Computed values of band gaps for crystals with the zinc-blende structure

Elk calculations with WC provided the band gaps of the 20 crystals with the zinc-blende structure in the table. These calculations used structures relaxed in advance with PBEsol. The mean atomic mass is determined by the formula and requires no calculation.

```
crystal  mean atomic mass (u)  band gap (eV)
BN                         12           4.35
MgS                        28           3.31
AlN                        20           3.22
BeS                        21           2.93
GaP                        50           1.45
CuI                        95           1.15
AlSb                       74           1.14
CdS                        72           0.97
SnC                        65           0.75
CdSe                       96           0.43
CuBr                       72           0.40
TiGe                       60           0.15
NbN                        53           0.00
InAs                       95           0.00
HgTe                      164           0.00
GeSn                       96           0.00
InSb                      118           0.00
WP                        107           0.00
InN                        64           0.00
HgSe                      140           0.00
```

- The 3 crystals in the table that contain sulfur differ in mean band gap from the others: 2.40 eV compared with 0.77 eV.
- Where the mean atomic mass is higher, the band gap is mostly smaller.
- Contrary to this tendency, the band gap of CuI (1.15 eV) is larger than that of NbN (0.00 eV), even though the mean atomic mass of CuI (95 u) is higher than that of NbN (53 u).
- The tendency is also not followed by CdSe relative to InN: with a higher mean atomic mass (96 u as opposed to 64 u), CdSe has a larger band gap (0.43 eV as opposed to 0.00 eV).